A table of maximum gap near the Fermi level and substitution energy for point defects in crystals that contain sodium

This table lists the maximum gap near the Fermi level and substitution energy of 11 point defects in crystals that contain sodium. The values were calculated with r2SCAN in VASP.

```
crystal	crystal structure	defect	max. gap near the Fermi level (eV)	substitution energy (eV)
K3NaCr2O8	P-3m1	Rb-doped, cell of 28 atoms	3.073	0.09
NaCrS2	R-3m	I-doped, cell of 28 atoms	1.353	1.86
Na4SeSO8	F222	Cl-doped, cell of 28 atoms	2.962	1.63
Na4HgP2	R-3m	Se-doped, cell of 28 atoms	1.112	-0.62
Na2TaO3	C2/m	Pb-doped, cell of 36 atoms	1.282	4.88
NaH	rock salt	Sn-doped, cell of 32 atoms	1.976	3.72
Na3ClO	Pm-3m	Br-doped, cell of 40 atoms	2.688	0.23
K4Na4AsPCl2	Pm	Te-doped, cell of 24 atoms	0.711	0.88
Na2MoO4	spinel	Li-doped, cell of 28 atoms	4.764	-0.05
KNa2BN2	I4/mmm	Zn-doped, cell of 30 atoms	2.192	2.07
Na2SO4	Fddd	Ag-doped, cell of 28 atoms	4.141	3.53
```

The maximum gap near the Fermi level ranges from 0.711 eV for Te-doped K4Na4AsPCl2 to 4.764 eV for Li-doped Na2MoO4. Knowing the substitution energy of a crystal in this table does not help much to guess its maximum gap near the Fermi level.

All defects here carry no charge. The energies refer to atoms exchanged with the pure elements.